### Calculated in-plane Young's modulus and mean nearest-neighbour distance for single layers

What you see in the table are the in-plane Young's modulus and mean nearest-neighbour distance of 20 single layers, calculated with SevenNet-0 using SevenNet 0.13.0.

```
crystal,in-plane Young's modulus (N/m),mean nearest-neighbour distance (Å)
MoTe2,44.2,2.72
Sc2SnTe4,50.8,2.98
PbSe,35.5,2.84
GeSnC2,80.8,1.95
NbSe2,53.6,2.63
VCrCl2O2,69.0,2.16
BN,198.2,1.45
WSeS,65.2,2.47
SnSeS,39.2,2.64
LiClO4,21.1,1.56
PtTe2,4.4,2.71
WS2,78.0,2.42
NbSeS,57.4,2.54
Al3BN4,119.4,1.63
MoS2,83.0,2.42
NbO2,109.6,2.10
ScCl3,16.1,2.51
SnSb2Te4,38.5,3.08
SnSe,32.6,2.74
AlN,109.7,1.80
```

If you scan the in-plane Young's modulus column, the top value belongs to BN with 198.2 N/m and the bottom value to PtTe2 with 4.4 N/m. Roughly speaking, the crystals with the higher in-plane Young's modulus are the ones with the smaller mean nearest-neighbour distance, though there are exceptions. One pair that breaks the pattern is WSeS and LiClO4. The in-plane Young's modulus of WSeS is 65.2 N/m and that of LiClO4 is 21.1 N/m, yet the mean nearest-neighbour distance of WSeS, 2.47 Å, is larger than the 1.56 Å of LiClO4. A quick split helps here: the 3 crystals that contain nitrogen come to 142.4 N/m in mean in-plane Young's modulus, the others to 51.7 N/m.